You'll find 11 crystals that contain beryllium listed below together with their minimum optical phonon frequency, elastic constant C11 and volume per atom, each calculated with PET-MAD-S 1.6 using UPET 0.3.1.

| crystal | min. optical phonon at Γ (cm⁻¹) | C11 (GPa) | volume per atom (Å³) |
|---|---|---|---|
| BeCuSn2As4 (I-4) | 77.10 | 87.27 | 23.0 |
| Zn3Be2Se4S (I-4m2) | 61.69 | 126.99 | 19.8 |
| BeSnAs2 (R3m) | 61.68 | 122.41 | 22.5 |
| Mg3Be2Se4S (I-4m2) | 51.84 | 104.20 | 21.7 |
| Be4CdS5 (R3m) | 51.11 | 145.02 | 16.3 |
| K4BeAsP (R3m) | 48.79 | 33.16 | 32.9 |
| BeSn2PbAs4 (I-4) | 43.86 | 60.34 | 27.5 |
| MgZn2BeTe4 (P3m1) | 34.00 | 75.25 | 28.3 |
| La2Be3Sb4 (P-6m2) | 26.05 | 88.54 | 29.7 |
| Mg2Zn3BeTe6 (P3m1) | 22.80 | 73.51 | 29.2 |
| Mg2BeCd4Se7 (R3m) | 22.27 | 72.65 | 26.4 |

On the whole, crystals with a larger volume per atom have a lower elastic constant C11, though not without exceptions. La2Be3Sb4 has a larger volume per atom than Mg2BeCd4Se7 (29.7 Å³ against 26.4 Å³), but its elastic constant C11, 88.54 GPa, is higher than that of Mg2BeCd4Se7, 72.65 GPa. Comparing Mg2Zn3BeTe6 with BeSn2PbAs4 turns up another exception. The volume per atom of Mg2Zn3BeTe6 is larger at 29.2 Å³, against 27.5 Å³ for BeSn2PbAs4, whereas its elastic constant C11 is higher, at 73.51 GPa against 60.34 GPa.